For 7 crystals of space group P3m1, the elastic constant C44, longitudinal speed of sound, elastic constant C33 and minimum optical phonon frequency were calculated with SevenNet-0, using SevenNet. The results are gathered in the table below.

| crystal | C44 (GPa) | longitudinal speed of sound (km/s) | C33 (GPa) | min. optical phonon at Γ (cm⁻¹) |
|---|---|---|---|---|
| ZrTiNbO6 | 120.01 | 7.5 | 272.50 | 94.16 |
| ZrWN2 | 73.72 | 6.3 | 680.47 | 33.62 |
| NbW2CN2 | 50.84 | 5.8 | 719.72 | 54.16 |
| Co2RhMo | 33.04 | 4.8 | 279.02 | 52.37 |
| AlWN2 | 22.93 | 5.3 | 438.82 | 103.04 |
| Hf2AlCu | 18.24 | 3.1 | 123.45 | 52.19 |
| Zn7HgTe2S6 | 16.60 | 4.1 | 101.86 | 20.33 |

There is a tendency in the table for the longitudinal speed of sound to be higher where the elastic constant C44 is higher. The tendency is not without exceptions. Compare Co2RhMo with AlWN2: the elastic constant C44 of Co2RhMo, 33.04 GPa, is higher than the 22.93 GPa of AlWN2, and yet the longitudinal speed of sound of Co2RhMo, 4.8 km/s, is lower than that of AlWN2, 5.3 km/s. Among the crystals in the table, ZrTiNbO6 has the highest elastic constant C44 (120.01 GPa), and Zn7HgTe2S6 has the lowest elastic constant C44 (16.60 GPa). It should be kept in mind that these calculations say nothing about whether every crystal here can be made. Some are known only as calculated structures.